### Computed values of minimum direct gaps for crystals that contain yttrium

For 13 crystals that contain yttrium, the table gives the minimum direct gaps as calculated with r2SCAN in GPAW 26.7.0. The geometries come from an earlier relaxation with PBEsol. The column of mean atomic mass follows from the chemical formula and was not calculated.

| crystal | mean atomic mass (u) | minimum direct gap (eV) |
|---|---|---|
| CsRbYTlCl6 (F-43m) | 72.4 | 4.3 |
| YNbO4 (P2/c) | 41.0 | 4.2 |
| La2LuYO6 (P3m1) | 63.8 | 4.0 |
| Lu2YScO6 (R32) | 58.0 | 3.5 |
| YAgS2 (R-3m) | 65.2 | 2.5 |
| YBi2ClO4 (P4/mmm) | 75.8 | 2.1 |
| Y3AgTeSeS3 (P-6) | 75.3 | 2.0 |
| Y3CuTeSeS3 (P-6) | 70.3 | 1.9 |
| NaY3TeSeS3 (P-6) | 65.8 | 1.7 |
| Y2GaBN4 (P3m1) | 39.3 | 1.4 |
| KYHf2Se6 (Amm2) | 95.9 | 1.3 |
| Y2AlGaAs4 (Cm) | 71.8 | 1.0 |
| YN (WC type) | 51.5 | 0.2 |

Knowing the mean atomic mass of a crystal here says little about its minimum direct gap. The largest minimum direct gap in the table belongs to CsRbYTlCl6, the smallest minimum direct gap to YN.